Effective electron mass and maximum zone-centre phonon frequency without LO shift for a set of crystals that contain boron

For this report I calculated the effective electron mass and maximum zone-centre phonon frequency without LO shift of 7 crystals that contain boron, using rVV10 in the unnamed plane-wave code, and the results are gathered in the table below.

| crystal | structure | electron mass (mₑ) | max. phonon at Γ, no LO shift (cm⁻¹) |
|---|---|---|---|
| GaB2N3 | Fmm2 | 0.554 | 1183.6 |
| ScBN2 | Pmma | 0.347 | 1181.8 |
| AgBP2S6 | C2 | 0.930 | 624.7 |
| B6PN5 | R32 | 0.709 | 1410.6 |
| AlBPN | P-6m2 | 0.230 | 993.9 |
| InB2N3 | Fmm2 | 0.756 | 1115.0 |
| Al3B4N7 | Cm | 0.470 | 1277.5 |

The effective electron mass is largest for AgBP2S6, at 0.930 mₑ, and smallest for AlBPN, at 0.230 mₑ. I could not find a clear connection between the effective electron mass and the maximum zone-centre phonon frequency without LO shift in these results.